# Crystals with the cubic Laves structure and their computed lattice parameter a and maximum zone-centre phonon frequency without LO shift

The table lists lattice parameter a and maximum zone-centre phonon frequency without LO shift for 9 crystals with the cubic Laves structure. All values were calculated with PET-OMat-S in UPET.

| crystal | a (Å) | max. phonon at Γ, no LO shift (cm⁻¹) |
|---|---|---|
| Hg2Bi | 8.6746 | 129.0 |
| Ga2Pb | 8.3114 | 164.8 |
| In2Pb | 8.9173 | 165.7 |
| HfHg2 | 8.0593 | 207.4 |
| CaRh2 | 7.5602 | 249.2 |
| YNi2 | 7.1632 | 253.6 |
| TiV2 | 7.1131 | 304.5 |
| LaAl2 | 8.1532 | 316.1 |
| Co2Mo | 6.5992 | 394.0 |

The maximum zone-centre phonon frequency without LO shift ranges from 129.0 cm⁻¹ for Hg2Bi to 394.0 cm⁻¹ for Co2Mo. Where the maximum zone-centre phonon frequency without LO shift is higher, the lattice parameter a is usually smaller. The tendency does not hold for LaAl2 and CaRh2. LaAl2 has a higher maximum zone-centre phonon frequency without LO shift (316.1 cm⁻¹ vs. 249.2 cm⁻¹). Its lattice parameter a is nonetheless larger (8.1532 Å vs. 7.5602 Å).